Iodine-doped crystals compared by substitution energy and maximum gap near the Fermi level

Here we collect calculated substitution energy and maximum gap near the Fermi level for 8 iodine-doped crystals. The calculations used PBE and were run in GPAW.

```
crystal,crystal structure,defect,substitution energy (eV),max. gap near the Fermi level (eV)
BaSrCl2F2,Imma,"I-doped, cell of 24 atoms",1.49,5.06
GeS,–,"I-doped, sheet, cell of 32 atoms",1.48,1.53
CuBS2,I-42d,"I-doped, cell of 32 atoms",3.22,1.06
GeBi2Te4,–,"I-doped, sheet, cell of 28 atoms",0.20,0.90
CdS,P6_3mc,"I-doped, cell of 48 atoms",1.05,0.81
Bi3SbTe6,–,"I-doped, sheet, cell of 20 atoms",0.16,0.60
Bi4Te3S3,–,"I-doped, sheet, cell of 20 atoms",0.00,0.54
Cd2TeSe,P-4m2,"I-doped, cell of 32 atoms",0.65,0.44
```

The substitution energy and the maximum gap near the Fermi level tend to go together in this table: a higher substitution energy usually comes with a larger maximum gap near the Fermi level. I-doped Cd2TeSe and I-doped Bi3SbTe6 go against this trend. I-doped Cd2TeSe has the higher substitution energy of the two (0.65 eV against 0.16 eV), yet its maximum gap near the Fermi level (0.44 eV) is smaller than that of I-doped Bi3SbTe6 (0.60 eV). Of all the crystals listed, I-doped CuBS2 has the highest substitution energy, at 3.22 eV. The lowest value belongs to I-doped Bi4Te3S3, at 0.00 eV. The mean substitution energy is 0.25 eV for the 4 crystals that contain tellurium and 1.81 eV for all others. Although the substitution energy of I-doped BaSrCl2F2 (1.49 eV) is close to that of I-doped GeS (1.48 eV), their maximum gaps near the Fermi level differ clearly, at 5.06 eV and 1.53 eV.